**Calculated Young's modulus, transverse speed of sound and maximum zone-centre phonon frequency without LO shift of crystals that contain titanium**

Each of the 10 crystals that contain titanium below appears with its Young's modulus, transverse speed of sound and maximum zone-centre phonon frequency without LO shift. The values come from calculations with PET-OMat-S in UPET 0.3.1.

```
crystal            Young's modulus (GPa)  transverse speed of sound (km/s)  max. phonon at Γ, no LO shift (cm⁻¹)
Ti5CN4 (Immm)                      418.7                               5.7                                635.95
HfTi6N7 (I4/mmm)                   383.7                               4.8                                602.87
Ti3SeS2 (P-6m2)                    223.4                               4.3                                352.89
HfTiTaAl9 (Fmm2)                   203.2                               3.9                                355.80
Ti5Nb2NiSi8 (Pm)                   138.1                               3.2                                439.98
TiWSe2 (P-3m1)                     205.9                               2.9                                236.55
Ti2TaRu3 (P4/mmm)                  236.4                               2.9                                308.60
HfTiCuSb3 (Pmm2)                   114.0                               2.3                                221.61
HfTiCuP3 (Pmm2)                     75.5                               2.0                                322.94
TiAgPt2 (P4/mmm)                   134.4                               1.9                                187.89
```

Ti5CN4 has the highest transverse speed of sound in the table, 5.7 km/s, and TiAgPt2 the lowest, 1.9 km/s. The table shows a tendency for the maximum zone-centre phonon frequency without LO shift to increase along with the transverse speed of sound. Compare Ti3SeS2 with Ti5Nb2NiSi8: the transverse speed of sound of Ti3SeS2, 4.3 km/s, exceeds that of Ti5Nb2NiSi8, 3.2 km/s, yet the maximum zone-centre phonon frequency without LO shift of Ti3SeS2, 352.89 cm⁻¹, is lower than the 439.98 cm⁻¹ of Ti5Nb2NiSi8.

Whether all of these crystals can be made is a question that calculations of this kind do not answer, and some of them exist only on paper.